# Table of effective hole mass and band gap for crystals that contain oxygen

The table lists the effective hole mass and band gap of 10 crystals that contain oxygen, calculated with PBEsol in GPAW 26.7.0. The structures entering these calculations are those obtained earlier by relaxation with PBE. The column of mean atomic mass follows from the chemical formula and was not calculated.

| crystal | structure | mean atomic mass (u) | hole mass (mₑ) | band gap (eV) |
|---|---|---|---|---|
| LaB3O6 | C2 | 27 | 3.468 | 4.78 |
| Sc2SeO2 | I4/mmm | 40 | 0.483 | 1.13 |
| ZrTiPb2O6 | I4/m | 65 | 0.685 | 2.08 |
| Mg5ZnO6 | Cmmm | 24 | 0.846 | 2.59 |
| ZnCO3 | R-3c | 25 | 1.721 | 3.48 |
| WMoPb4O10 | Cm | 79 | 2.397 | 2.95 |
| LaLuSc2O6 | R32 | 50 | 0.811 | 3.70 |
| Li8HfO6 | R-3 | 22 | 1.205 | 5.31 |
| CaTi2PbO6 | P4mm | 44 | 0.519 | 1.71 |
| CaLaAlO4 | I4mm | 39 | 1.385 | 2.97 |

With 3.468 mₑ, LaB3O6 has the largest effective hole mass of all, while the effective hole mass of Sc2SeO2, 0.483 mₑ, is the smallest in the table. A larger effective hole mass is, for the most part, accompanied by a larger band gap. WMoPb4O10 and LaLuSc2O6 go against this tendency: WMoPb4O10 has the larger effective hole mass of the two (2.397 mₑ against 0.811 mₑ), yet its band gap, 2.95 eV, is smaller than that of LaLuSc2O6, 3.70 eV. With PBEsol, calculated band gaps tend to fall below the measured values.